**A comparison of shear modulus, elastic constant C12 and maximum zone-centre phonon frequency without LO shift in crystals that contain carbon**

Using UPET with PET-OMAD-S, the shear modulus, elastic constant C12 and maximum zone-centre phonon frequency without LO shift were calculated for 11 crystals that contain carbon, and the results are collected in the table below. These results do not show whether each crystal can be produced in practice, and some of the structures exist only on paper.

| crystal | shear modulus (GPa) | C12 (GPa) | max. phonon at Γ, no LO shift (cm⁻¹) |
|---|---|---|---|
| Ti3Nb3Al2C4 (P3m1) | 117 | 86.68 | 655 |
| HfTi3C4 (P-43m) | 47 | 139.48 | 681 |
| Sn2CS (P6_3/mmc) | 51 | 55.65 | 289 |
| Ti3AlC (Pm-3m) | 92 | 68.88 | 711 |
| Al4TeSeC2 (R3m) | 37 | 46.28 | 745 |
| TiAl3C3 (P6_3/mmc) | 124 | 130.62 | 841 |
| Hf2NbC2N (I4mm) | 164 | 197.37 | 640 |
| Ta3C2 (R3m) | 85 | 129.69 | 687 |
| HfTiC2 (P4/mmm) | 160 | 183.87 | 646 |
| Ta2W3C2N3 (P3m1) | 213 | 205.98 | 708 |
| Sr6TeCN2 (P4/mmm) | 36 | 6.28 | 482 |

- There is a general tendency for the shear modulus and the elastic constant C12 to rise together, so a higher shear modulus usually comes with a higher elastic constant C12.
- An exception is Ti3Nb3Al2C4: its shear modulus is higher than that of HfTi3C4 (117 GPa against 47 GPa), yet its elastic constant C12 is lower (86.68 GPa against 139.48 GPa).
- Looking at the shear modulus, the two ends of the range are Ta2W3C2N3 with 213 GPa and Sr6TeCN2 with 36 GPa.